Results for crystals that contain niobium: formation energy and density

The formation energy and density of 8 crystals that contain niobium were computed in the unnamed plane-wave code at the r2SCAN level and are listed here.

| crystal | structure | formation energy (eV/atom) | density (g/cm³) |
|---|---|---|---|
| Ta3NbSi2 | Fmm2 | -0.61 | 11.91 |
| TiNbPtRu | P4mm | -0.66 | 11.67 |
| NbAl5Rh4 | P4/mmm | -1.01 | 7.64 |
| NbVO5 | Cm | -2.65 | 4.05 |
| NbMo | P4/mmm | -0.07 | 9.39 |
| Ba4Hf2TiNbO12 | I4/mmm | -3.45 | 7.37 |
| TiTa2NbO8 | Cmmm | -2.93 | 7.60 |
| NbVCS | R3m | -0.86 | 6.11 |

Crystals with a higher density mostly have a higher formation energy as well. The tendency fails for Ba4Hf2TiNbO12 and NbVO5. Although Ba4Hf2TiNbO12 has the higher density, 7.37 g/cm³ against 4.05 g/cm³, its formation energy of -3.45 eV/atom is lower than the -2.65 eV/atom of NbVO5. NbAl5Rh4 and TiTa2NbO8 match closely in density (7.64 g/cm³, 7.60 g/cm³) yet not in formation energy (-1.01 eV/atom, -2.93 eV/atom).